## Computed volume per atom and density in crystals of two elements

Calculations with r2SCAN in VASP give the volume per atom and density of the 11 crystals of two elements listed here. The column for mean atomic mass is derived from the formula rather than from the calculations.

```
crystal               volume per atom (Å³)  mean atomic mass (u)  density (g/cm³)
HgSb2 (fluorite)                     29.98                   148             8.20
MoSb (CsCl type)                     18.04                   109            10.02
CaI (WC type)                        33.47                    83             4.14
TaSi2 (cubic Laves)                  13.67                    79             9.60
TaSi2 (P6_422)                       14.42                    79             9.10
V2I (P6/mmm)                         17.56                    76             7.21
K3Ba (Fm-3m)                         74.66                    64             1.42
Zn2Co (antifluorite)                 14.45                    63             7.27
Si3Sn (R3m)                          23.49                    51             3.59
Si3Sn (P-4m2)                        23.39                    51             3.60
ZnS2 (fluorite)                      18.14                    43             3.95
```

Crystals with a higher mean atomic mass tend to have a higher density as well. The trend does not hold everywhere. Compared with ZnS2, K3Ba has a higher mean atomic mass (64 u against 43 u), but its density is lower (1.42 g/cm³ against 3.95 g/cm³). Although its atoms are heavier, K3Ba is the less dense of the two because they take up more room, with a volume per atom of 74.66 Å³ against 18.14 Å³ for ZnS2. Density is the mean atomic mass divided by the volume per atom, so the extra volume accounts for the result. The mean atomic mass does not settle the density, as K3Ba and Zn2Co show. Their mean atomic mass is close (64 u against 63 u), while their density is 1.42 g/cm³ against 7.27 g/cm³. The density ranges from 1.42 g/cm³ for K3Ba to 10.02 g/cm³ for MoSb.